A table of change in volume per atom, substitution energy and maximum gap near the Fermi level for point defects in crystals that contain sulfur

This table covers 8 point defects in crystals that contain sulfur. The change in volume per atom, substitution energy and maximum gap near the Fermi level shown for each were computed with r2SCAN, and the runs were done in the unnamed code.

| crystal | crystal structure | defect | change in volume (%) | substitution energy (eV) | max. gap near the Fermi level (eV) |
|---|---|---|---|---|---|
| Cu2ZnSnS4 | I-42m | Hf-doped, cell of 32 atoms | -0.11 | -2.99 | 0.575 |
| GeSnSeS3 | P1 | As-doped, cell of 36 atoms | -0.22 | 1.44 | 1.143 |
| SrCu2S2 | I4/mmm | P-doped, cell of 25 atoms | 0.64 | 1.54 | 1.192 |
| CdS | zinc blende | Re-doped, cell of 32 atoms | -0.71 | 4.38 | 1.484 |
| Ga2S3 | P6_1 | Al-doped, cell of 30 atoms | -0.06 | -1.07 | 2.372 |
| Mg3Zn3SeS5 | P3m1 | Li-doped, cell of 36 atoms | -0.04 | 0.53 | 2.639 |
| ZnS | P6_3mc | Ca-doped, cell of 32 atoms | 3.07 | -1.54 | 2.652 |
| Na2SO4 | Fddd | Cl-doped, cell of 28 atoms | 10.63 | 3.03 | 3.001 |

If you sort the crystals by maximum gap near the Fermi level, the change in volume per atom mostly increases along with it, though a few crystals break the pattern. One exception is Re-doped CdS, with a maximum gap near the Fermi level of 1.484 eV and a change in volume per atom of -0.71 %, compared with Hf-doped Cu2ZnSnS4, with a maximum gap near the Fermi level of 0.575 eV and a change in volume per atom of -0.11 %. Its maximum gap near the Fermi level is larger, but its change in volume per atom is smaller. All defects here are neutral. Their energies refer to atoms exchanged with the pure elements.